### Point defects in crystals that contain aluminium: density of states near the Fermi level and maximum shift of a host atom

Using PBE in VASP 6.6.1, density of states near the Fermi level and maximum shift of a host atom were calculated for 12 point defects in crystals that contain aluminium, and the table gives the results.

```
crystal     crystal structure                                                                     defect  DOS within 0.4 eV of the Fermi level (states/eV per atom)  max. shift of a host atom (Å)
LiAl2Rh                I4/mmm        Rh vacancy, +2% biaxial strain in the (001) plane, cell of 31 atoms                                                      0.367                          0.053
Al4RhIr                I4/mmm                                           N interstitial, cell of 25 atoms                                                      0.307                          0.256
Al5CuWMo                 Cmmm  N interstitial, +1.5% biaxial strain in the (110) plane, cell of 33 atoms                                                      0.222                          0.279
LiYAlSi2                 Imm2                                               Li vacancy, cell of 34 atoms                                                      0.485                          0.084
Al5Cu3                   Pmm2                                 Al vacancy (site 2 of 4), cell of 31 atoms                                                      0.338                          0.396
AlCo                CsCl type                                        Al-on-Co antisite, cell of 32 atoms                                                      0.494                          0.088
AlCu                  WC type                                           B interstitial, cell of 37 atoms                                                      0.272                          0.408
LaY3Al8                 P-4m2           La-on-Y antisite (next to 12 Al, 2 La and 2 Y), cell of 24 atoms                                                      0.524                          0.055
Al5Ni                    Cmmm                                        Al-on-Ni antisite, cell of 36 atoms                                                      0.432                          0.077
AlGaAsN                  P3m1                          As-on-Ga antisite (4-fold site), cell of 32 atoms                                                      0.070                          0.825
Al3CuPt                  P3m1                                               Cu vacancy, cell of 29 atoms                                                      0.233                          0.113
Al4CuIrRu2               Pmmm                       Al vacancy (next to 4 Cu and 4 Ru), cell of 31 atoms                                                      0.276                          0.146
```

As a rule, a higher density of states near the Fermi level goes with a smaller maximum shift of a host atom in this table. The Al vacancy in Al5Cu3 runs against this: its density of states near the Fermi level is higher than that of the Cu vacancy in Al3CuPt (0.338 states/eV per atom against 0.233 states/eV per atom), yet its maximum shift of a host atom, 0.396 Å, is larger than the 0.113 Å of the Cu vacancy in Al3CuPt. The Al-on-Co antisite in AlCo and the Rh vacancy in LiAl2Rh also go against the tendency. The density of states near the Fermi level of the Al-on-Co antisite in AlCo is higher, 0.494 states/eV per atom compared with 0.367 states/eV per atom, but the maximum shift of a host atom of the Al-on-Co antisite in AlCo is larger, 0.088 Å compared with 0.053 Å.